We ran GLLB-SC calculations in GPAW for 15 crystals that contain nitrogen. The table shows the resulting band gaps. We did not relax the structures with the same method. The relaxation was done before, with PBEsol. The column with mean atomic mass is not a result of the calculations. It follows directly from the formula.

```
crystal,band gap (eV),mean atomic mass (u)
Al2InN3 (I-4m2),3.12,35
Sc8AlInN10 (P4/m),2.08,32
Na2NbNO6 (R32),4.34,25
ZnGeN2 (Pna2_1),3.06,42
NaNO3 (R-3c),5.69,17
Sc3AlN4 (C2/m),1.69,27
B2PN (Pmc2_1),1.34,17
Sc2GaN3 (I4/mmm),1.89,34
Ge2SnN4 (R3m),1.95,46
ScAlN2 (P3m1),5.63,25
BaCSNCl (P2_1/m),6.24,46
Zr2SiN4 (Pm),3.76,38
Sc4AlN5 (I4/m),1.65,28
ScAlN2 (R3m),5.49,25
AlIn3N4 (P3m1),0.99,53
```

The mean atomic mass does not tell you much about the band gap here. We see no clear trend. AlIn3N4 has the smallest band gap of all entries. BaCSNCl has the largest band gap.